## Table: minimum direct gaps of crystals of space group Pmn2_1

I've put the minimum direct gaps of 11 crystals of space group Pmn2_1 into the table below. The figures come from r2SCAN calculations run in GPAW. The structures had already been relaxed with rev-vdW-DF2 before any of these calculations. The mean atomic masses come straight from the chemical formulae rather than from the calculations.

| crystal | minimum direct gap (eV) | mean atomic mass (u) |
|---|---|---|
| Sn2AsF | 0.94 | 82.83 |
| Ga2AsCl | 1.00 | 62.45 |
| SnO | 2.34 | 67.35 |
| W2TeSe3 | 1.16 | 122.03 |
| Ge2PBr | 1.39 | 64.03 |
| CdSnTeSe | 0.87 | 109.42 |
| Ge2SeS | 1.28 | 64.07 |
| Sn2PF | 1.14 | 71.85 |
| Ga2NCl | 2.12 | 47.23 |
| GeSnSe2 | 0.97 | 87.32 |
| Pb2SeS | 0.57 | 131.36 |

The table suggests that the mean atomic mass tends to be lower in crystals whose minimum direct gap is larger, at least as a rule. SnO goes against this: its minimum direct gap is larger than that of Ga2AsCl (2.34 eV against 1.00 eV), yet its mean atomic mass is higher (67.35 u against 62.45 u). Averaged over the 5 crystals that contain selenium, the minimum direct gap is 0.97 eV. For the others it is 1.49 eV.